# Calculated formation energy, mean nearest-neighbour distance, basal-plane lattice thermal conductivity at 300 K and density for crystals of three elements

The values in this table were calculated, not taken from elsewhere: formation energy, mean nearest-neighbour distance, basal-plane lattice thermal conductivity at 300 K and density for 10 crystals of three elements, from PET-OMAD-S runs in UPET 0.3.1.

| crystal | structure | formation energy (eV/atom) | mean nearest-neighbour distance (Å) | basal-plane lattice thermal conductivity at 300 K (W/(m K)) | density (g/cm³) |
|---|---|---|---|---|---|
| ScAlN2 | R-3m | -1.6716 | 2.11 | 24.2 | 4.265 |
| MgCdS2 | I-42d | -1.0274 | 2.46 | 7.4 | 3.536 |
| MgZn2S3 | I-4m2 | -1.0162 | 2.35 | 17.7 | 3.428 |
| ZnBeS2 | I-42d | -0.9638 | 2.16 | 21.9 | 3.490 |
| AlGa4N5 | I-4m2 | -0.7792 | 1.93 | 113.3 | 5.572 |
| Zn3HgS4 | P-4m2 | -0.6571 | 2.35 | 4.9 | 5.291 |
| LiBeP | P4/nmm | -0.5994 | 2.33 | 12.6 | 2.036 |
| MgCdTe2 | I-42d | -0.5989 | 2.79 | 4.5 | 4.818 |
| Cd5Se4S | R3m | -0.5742 | 2.60 | 6.2 | 5.508 |
| Al3As2P | I-4m2 | -0.4726 | 2.42 | 44.8 | 3.287 |

The basal-plane lattice thermal conductivity at 300 K and the mean nearest-neighbour distance tended to move in opposite directions: where the basal-plane lattice thermal conductivity at 300 K was higher, the mean nearest-neighbour distance was mostly smaller. Al3As2P and LiBeP did not fit this. The basal-plane lattice thermal conductivity at 300 K of Al3As2P was higher (44.8 W/(m K) against 12.6 W/(m K)), but its mean nearest-neighbour distance was larger, 2.42 Å against 2.33 Å. Of all the crystals in the table, AlGa4N5 came out with the highest basal-plane lattice thermal conductivity at 300 K, 113.3 W/(m K), while MgCdTe2 came out with the lowest basal-plane lattice thermal conductivity at 300 K, 4.5 W/(m K).